We start from a table of 13 crystals that contain gallium. The columns give the volume per atom and band gap, which were obtained from PBE+D3(BJ) calculations run in SIESTA 5.4.2. The mean atomic mass listed here follows from the formula and does not depend on the calculations.

| crystal | structure | volume per atom (Å³) | mean atomic mass (u) | band gap (eV) |
|---|---|---|---|---|
| Ga3InTe4 | P3m1 | 31.09 | 104.3 | 0.244 |
| Ga2BiAs | P-4m2 | 27.75 | 105.8 | 0.000 |
| Ga3Sb2As | Imm2 | 27.20 | 87.9 | 0.000 |
| GaIn2Se2S | Cm | 27.15 | 81.6 | 0.551 |
| AlGaIn2As4 | P-42m | 25.98 | 78.3 | 0.293 |
| Ga4InAs5 | R3m | 24.58 | 76.8 | 0.000 |
| GaInP2 | P3m1 | 23.27 | 61.6 | 0.713 |
| GaAlAs2 | Cm | 23.26 | 61.6 | 1.111 |
| AlGaIn2S6 | P-6m2 | 21.11 | 51.9 | 0.220 |
| GaAlP2 | R3m | 20.54 | 39.7 | 1.566 |
| GaInO3 | R-3 | 11.60 | 46.5 | 1.369 |
| Ga3InO6 | R3 | 10.78 | 42.0 | 1.774 |
| Ga2O3 | R-3c | 10.05 | 37.5 | 2.301 |

- If we pick out the 3 crystals that contain oxygen, their mean band gap is 1.815 eV, compared with 0.470 eV for the remaining ones.
- Now compare mean atomic mass with band gap. On the whole, the crystals with a higher mean atomic mass are the ones whose band gap is smaller.
- An exception appears with Ga3InTe4 and Ga4InAs5. Although Ga3InTe4 has the higher mean atomic mass (104.3 u against 76.8 u), its band gap of 0.244 eV is larger than the 0.000 eV of Ga4InAs5.

Band gaps calculated with PBE+D3(BJ) are usually smaller than measured ones.